Calculated values of formation energy, elastic constant C33 and transverse speed of sound for crystals that contain boron

Using PET-MAD-S 1.6 in UPET, we calculate the formation energy, elastic constant C33 and transverse speed of sound for each of 10 crystals that contain boron. The table shows the values.

```
crystal      structure  formation energy (eV/atom)  C33 (GPa)  transverse speed of sound (km/s)
GaBBi2            P3m1                        0.51     120.22                              1.96
InBSbAs           P3m1                        0.12     178.27                              2.60
GaInB2Sb2P2       P3m1                       −0.03     213.54                              3.08
AlInB2P4           R3m                       −0.15     251.55                              3.92
GaBAsP            P3m1                       −0.06     268.14                              3.85
GaBP2             P3m1                       −0.23     305.94                              4.64
GaB2P3            P3m1                       −0.28     324.75                              5.21
B3AsPN            P3m1                       −0.10     502.73                              5.04
InB3N4            P3m1                       −0.38     615.21                              5.15
GaBN2             P3m1                       −0.59     700.56                              4.99
```

Of all entries, GaBBi2 shows the highest formation energy (0.51 eV/atom) and GaBN2 the lowest formation energy (−0.59 eV/atom). Crystals with a higher formation energy mostly have a lower elastic constant C33. The tendency does not hold for B3AsPN and GaBP2. Although B3AsPN has the higher formation energy of the two, −0.10 eV/atom against −0.23 eV/atom, its elastic constant C33 of 502.73 GPa is higher than the 305.94 GPa of GaBP2. For the remaining crystals the mean formation energy is −0.02 eV/atom, while for the 3 that contain nitrogen it is −0.36 eV/atom.